This table contains 11 antimony-doped crystals with their maximum atomic spin moment and gap between filled and empty levels, calculated with HSE06 in VASP. Crystal structures were relaxed with PBE before these calculations.

```
crystal,crystal structure,defect,max. spin moment of an atom (μB),gap between filled and empty levels (eV)
ZnCO3,R-3c,"Sb-doped, cell of 40 atoms",0.40,0.0
MgZnCd4Te6,Cm,"Sb-doped, cell of 36 atoms",0.33,1.0
HfGeO4,I4_1/a,"Sb-doped, cell of 24 atoms",0.26,1.1
Zr3HfO8,Pmm2,"Sb-doped, cell of 24 atoms",0.26,0.9
GaS,–,"Sb-doped, sheet, cell of 36 atoms",0.25,0.8
ZnSe,wurtzite,"Sb-doped, +2% biaxial strain in the (0001) plane, cell of 36 atoms",0.24,0.3
KBiS2,R-3m,"Sb-doped, cell of 28 atoms",0.24,0.5
PtSn2Se2S4,–,"Sb-doped, sheet, cell of 27 atoms",0.23,0.3
SiGeO4,I-4,"Sb-doped, cell of 30 atoms",0.19,1.3
ZrSn2S6,–,"Sb-doped, sheet, cell of 27 atoms",0.15,0.3
Pt4Se7S,–,"Sb-doped, sheet, cell of 24 atoms",0.11,0.5
```

In this table, maximum atomic spin moment does not follow gap between filled and empty levels in any clear way. Gap between filled and empty levels ranges from 0.0 eV for Sb-doped ZnCO3 to 1.3 eV for Sb-doped SiGeO4. Crystals that contain selenium (3 entries) have a mean gap between filled and empty levels of 0.4 eV, the others one of 0.7 eV.